# Mean nearest-neighbour distance and formation energy of crystals of space group Immm that contain silicon

The table below lists the mean nearest-neighbour distance and formation energy of 12 crystals of space group Immm that contain silicon, which we calculate with PBE in Quantum ESPRESSO.

| crystal | mean nearest-neighbour distance (Å) | formation energy (eV/atom) |
|---|---|---|
| Ta2SiGe | 2.601 | -0.14 |
| Mg6SiGe2 | 2.763 | -0.23 |
| Ni2Ru3Si10 | 2.373 | -0.33 |
| VW3Si8 | 2.586 | -0.37 |
| W2MoSi6 | 2.608 | -0.39 |
| TiTaSi2 | 2.579 | -0.40 |
| CoNi2Si6 | 2.323 | -0.41 |
| Co3Ni2Si10 | 2.303 | -0.44 |
| Co2NiSi6 | 2.316 | -0.46 |
| Ti2SiGe | 2.622 | -0.48 |
| La3Si2N3O4 | 2.105 | -2.17 |
| Hf2SiGeO8 | 1.884 | -2.65 |

The table shows a tendency for mean nearest-neighbour distance and formation energy to rise together. The tendency does not hold for Ti2SiGe and Ni2Ru3Si10. With 2.622 Å against 2.373 Å, Ti2SiGe has the larger mean nearest-neighbour distance, yet its formation energy (-0.48 eV/atom) is lower than that of Ni2Ru3Si10 (-0.33 eV/atom). At the top of the range for mean nearest-neighbour distance stands Mg6SiGe2 with 2.763 Å. At the bottom stands Hf2SiGeO8 with 1.884 Å.